Table of defect formation energy and density of states near the Fermi level for point defects in crystals that contain aluminium

Here I have collected defect formation energy and density of states near the Fermi level for 18 point defects in crystals that contain aluminium. All values were calculated with PBE, using CP2K.

| crystal | crystal structure | defect | defect formation energy (eV) | DOS within 0.4 eV of the Fermi level (states/eV per atom) |
|---|---|---|---|---|
| AlGaSbP | R3m | Sb-on-Ga antisite, cell of 28 atoms | 1.53 | 0.069 |
| Al3NiCu2 | P2/m | Cu-on-Ni antisite, cell of 24 atoms | 1.16 | 0.222 |
| Al4NiRhRu2 | R-3m | Rh-on-Ru antisite, cell of 32 atoms | -0.65 | 0.227 |
| AlInTe2 | R-3m | In-on-Al antisite, cell of 28 atoms | 0.23 | 0.260 |
| Al10WMo | P312 | Al vacancy (site 2 of 5), cell of 35 atoms | 1.88 | 0.288 |
| Al2Cu | CdI2 type | Cu vacancy, cell of 26 atoms | 0.84 | 0.290 |
| Hf5Al2C3 | R-3m | C-on-Al antisite, cell of 30 atoms | 3.24 | 0.306 |
| Al4Ni2AgRu | R-3m | Ni vacancy, cell of 31 atoms | 1.24 | 0.324 |
| AlCu | R-3m | Al vacancy, cell of 31 atoms | 1.10 | 0.348 |
| Al4CuIr | I422 | B interstitial, cell of 25 atoms | 0.75 | 0.349 |
| BaSrAl7Ge | P4mm | Al vacancy (site 4 of 5), cell of 29 atoms | 1.11 | 0.361 |
| Al5Cu2AgIr2 | Cm | Cu vacancy (10-fold site), cell of 29 atoms | 1.13 | 0.372 |
| Ta3Al5 | P4/mmm | Ta vacancy (site 3 of 3), cell of 31 atoms | 0.27 | 0.379 |
| Ti2AlC | P6_3/mmc | Al vacancy, cell of 31 atoms | 2.84 | 0.511 |
| BaHfAl4 | R3m | Ba interstitial, +1% biaxial strain in the (111) plane, cell of 25 atoms | 5.53 | 0.526 |
| LaAlRu | Imma | Al-on-Ru antisite, +2.25% biaxial strain in the (001) plane, cell of 24 atoms | 0.33 | 0.696 |
| Zr10Al6O | P-31m | Al interstitial, cell of 35 atoms | 1.41 | 0.817 |
| AlRhRu | I4mm | Ru vacancy, cell of 26 atoms | 0.68 | 1.093 |

The Ba interstitial in BaHfAl4 has the highest defect formation energy here, at 5.53 eV, and the Rh-on-Ru antisite in Al4NiRhRu2 the lowest, at -0.65 eV. Knowing the defect formation energy of a crystal here says little about its density of states near the Fermi level. The energies listed are for neutral defects, where atoms are exchanged with the pure elements.